Calculated quantities: bulk modulus and elastic constant C13. Set: 10 crystals of 5 elements. Method: PET-OMat-S. Program: UPET.

| crystal | structure | bulk modulus (GPa) | C13 (GPa) |
|---|---|---|---|
| CdCo2Sb2P6O24 | R-3 | 71.07 | 57.5 |
| SrMnFeSbO6 | R3 | 116.45 | 57.0 |
| SrScMnFeO6 | R3 | 143.33 | 81.9 |
| AlGa2InAs2N2 | P3m1 | 75.75 | 56.6 |
| ZrHfSiGeS2 | P-4m2 | 124.48 | 73.8 |
| TaNbCrMoC2 | P3m1 | 228.29 | 147.9 |
| TiAl2GaSb2As2 | P-4m2 | 54.15 | 44.5 |
| Mn2CoCuGeSn | P-6m2 | 105.67 | 45.0 |
| MgCdGePbO6 | R3 | 135.90 | 80.8 |
| In6SbAsP2N2 | P3m1 | 57.71 | 37.0 |

On the whole, bulk modulus follows elastic constant C13. Entries with a higher elastic constant C13 mostly show a higher bulk modulus. Compare CdCo2Sb2P6O24 (elastic constant C13 57.5 GPa, bulk modulus 71.07 GPa) with Mn2CoCuGeSn (elastic constant C13 45.0 GPa, bulk modulus 105.67 GPa). Here the crystal with the higher elastic constant C13 has the lower bulk modulus. The largest value of elastic constant C13 is found for TaNbCrMoC2, the smallest for In6SbAsP2N2. The two values are 147.9 GPa and 37.0 GPa. Averaged over the 4 crystals that contain antimony, the elastic constant C13 is 49.0 GPa. Averaged over the rest, it is 81.0 GPa.